## Fermi velocity, lattice parameter c and density of states near the Fermi level of crystals of the NiAs type

Here we look at 10 crystals of the NiAs type. For each one, the Fermi velocity, lattice parameter c and density of states near the Fermi level were computed with LDA, using VASP 6.6.1, and the results are collected in the table.

| crystal | mean Fermi velocity (×10⁵ m/s) | c (Å) | DOS within 0.2 eV of the Fermi level (states/eV per atom) |
|---|---|---|---|
| AlI | 5.99 | 8.5802 | 0.2 |
| AlAs | 6.73 | 5.9258 | 0.2 |
| CuSn | 11.71 | 4.9356 | 0.3 |
| AlSn | 10.90 | 5.4754 | 0.4 |
| PdSn | 8.32 | 5.4626 | 0.4 |
| HfP | 4.99 | 6.3407 | 0.5 |
| TiS | 2.81 | 6.3610 | 0.6 |
| MoSb | 4.01 | 5.1807 | 0.7 |
| LaH | 3.41 | 6.6059 | 0.7 |
| CoAg | 2.75 | 8.7459 | 1.3 |

A crystal with a larger lattice parameter c will, more often than not, have a lower Fermi velocity. AlAs and MoSb run against this tendency. AlAs has the larger lattice parameter c of the two (5.9258 Å and 5.1807 Å), while its Fermi velocity is higher (6.73 ×10⁵ m/s and 4.01 ×10⁵ m/s).

Group the crystals by whether they contain tin. The 3 that do have a mean lattice parameter c of 5.2912 Å, the others one of 6.8200 Å. Of all the crystals listed, CoAg has the largest lattice parameter c and CuSn the smallest lattice parameter c, with 8.7459 Å and 4.9356 Å.